## Calculated product of resistivity and mean free path, Drude plasma energy and density of states near the Fermi level of crystals of three elements

This table gathers calculated values of product of resistivity and mean free path, Drude plasma energy and density of states near the Fermi level for 14 crystals of three elements. The calculations used r2SCAN and were run in the unnamed plane-wave code. Before the calculations, the structures were relaxed using PBEsol. The mean atomic mass comes from the formula alone and needs no calculation.

| crystal | structure | resistivity × mean free path (×10⁻¹⁶ Ω m²) | mean atomic mass (u) | Drude plasma energy (eV) | DOS within 0.2 eV of the Fermi level (states/eV per atom) |
|---|---|---|---|---|---|
| Ag2BC2 | I4/mmm | 12.69 | 50.1 | 4.8 | 0.334 |
| TiTaRu2 | P4/mmm | 10.29 | 107.7 | 4.7 | 0.702 |
| V3CdN | Pm-3m | 8.06 | 55.8 | 3.6 | 1.317 |
| WMoN | I-4m2 | 8.46 | 97.9 | 5.3 | 0.603 |
| InAuPd | half-Heusler | 8.89 | 139.4 | 7.6 | 0.409 |
| CdCuP | P6_3/mmc | 18.25 | 69.0 | 4.4 | 0.255 |
| ZnInSb | P4/nmm | 14.90 | 100.7 | 5.7 | 0.334 |
| Al2CuAg | Pmm2 | 14.04 | 56.3 | 6.1 | 0.223 |
| CuAgSn2 | Pmm2 | 11.04 | 102.2 | 7.4 | 0.344 |
| Pd2BC2 | I4/mmm | 11.86 | 49.5 | 4.9 | 0.352 |
| TiPdSi | P4/nmm | 9.76 | 60.8 | 5.1 | 0.666 |
| Al2CuRh | P4/mmm | 11.58 | 55.1 | 6.1 | 0.279 |
| Al2CuIr | P4/mmm | 9.91 | 77.4 | 6.4 | 0.343 |
| ZrAlGa2 | Heusler | 7.91 | 64.4 | 6.3 | 0.846 |

Crystals with a larger product of resistivity and mean free path tend to have a lower density of states near the Fermi level. The trend does not hold for TiTaRu2 and InAuPd. Although TiTaRu2 has the larger product of resistivity and mean free path (10.29 ×10⁻¹⁶ Ω m² versus 8.89 ×10⁻¹⁶ Ω m²), its density of states near the Fermi level of 0.702 states/eV per atom is higher than the 0.409 states/eV per atom of InAuPd. We see the same departure for Pd2BC2 compared with Al2CuIr. The product of resistivity and mean free path is larger for Pd2BC2 (11.86 ×10⁻¹⁶ Ω m² against 9.91 ×10⁻¹⁶ Ω m²), yet the density of states near the Fermi level is higher for Pd2BC2 (0.352 states/eV per atom against 0.343 states/eV per atom). In this set, the product of resistivity and mean free path spans 7.91 ×10⁻¹⁶ Ω m² (ZrAlGa2) to 18.25 ×10⁻¹⁶ Ω m² (CdCuP).